## Crystals of space group P-3m1: mean nearest-neighbour distance, c-axis Drude plasma energy, basal-plane product of resistivity and mean free path and maximum zone-centre phonon frequency without LO shift

I calculated the mean nearest-neighbour distance, c-axis Drude plasma energy, basal-plane product of resistivity and mean free path and maximum zone-centre phonon frequency without LO shift of 20 crystals of space group P-3m1 with PBEsol, using VASP, and the values are collected in the table below.

| crystal | mean nearest-neighbour distance (Å) | c-axis Drude plasma energy (eV) | basal-plane product of resistivity and mean free path (×10⁻¹⁶ Ω m²) | max. phonon at Γ, no LO shift (cm⁻¹) |
|---|---|---|---|---|
| In3Au2 | 2.80 | 7.1 | 10.587 | 136.72 |
| AgAuSn2 | 2.80 | 6.2 | 9.737 | 174.89 |
| SrAl2Ga2 | 2.72 | 4.3 | 12.506 | 260.37 |
| SrAl2Si2 | 2.64 | 1.4 | 47.578 | 368.33 |
| Ga3Ag2 | 2.63 | 8.2 | 9.589 | 171.66 |
| YAl2Si2 | 2.58 | 1.7 | 12.187 | 381.79 |
| CuAgGe2 | 2.51 | 6.2 | 7.791 | 218.86 |
| Ti3Ni2 | 2.50 | 3.4 | 10.350 | 261.89 |
| Pt2Si3 | 2.47 | 6.0 | 8.459 | 319.53 |
| Pt3Si2 | 2.46 | 6.1 | 7.819 | 340.72 |
| Ir3Si2 | 2.41 | 5.8 | 11.993 | 391.88 |
| Hf2PC | 2.39 | 3.5 | 12.615 | 542.32 |
| HfNbC2 | 2.29 | 4.2 | 11.422 | 643.34 |
| Zr2HfCN2 | 2.26 | 6.2 | 8.722 | 599.32 |
| Hf2TaC2N | 2.25 | 4.8 | 9.971 | 657.00 |
| WMoC2 | 2.19 | 3.9 | 12.864 | 715.31 |
| TiNb2C3 | 2.19 | 6.3 | 9.189 | 642.27 |
| HfMo2C3 | 2.19 | 4.4 | 8.777 | 672.58 |
| Ti3CN2 | 2.11 | 6.7 | 7.812 | 663.19 |
| ZrSi2N3 | 2.00 | 1.2 | 7.109 | 695.27 |

There is a loose tendency for crystals with a larger mean nearest-neighbour distance to have a lower maximum zone-centre phonon frequency without LO shift. An exception I noticed is SrAl2Si2: its mean nearest-neighbour distance of 2.64 Å is above the 2.51 Å of CuAgGe2, but its maximum zone-centre phonon frequency without LO shift, 368.33 cm⁻¹, is higher than the 218.86 cm⁻¹ I get for CuAgGe2. Among the 8 crystals that contain carbon, the mean maximum zone-centre phonon frequency without LO shift is 641.92 cm⁻¹, compared with 310.16 cm⁻¹ for the remaining ones.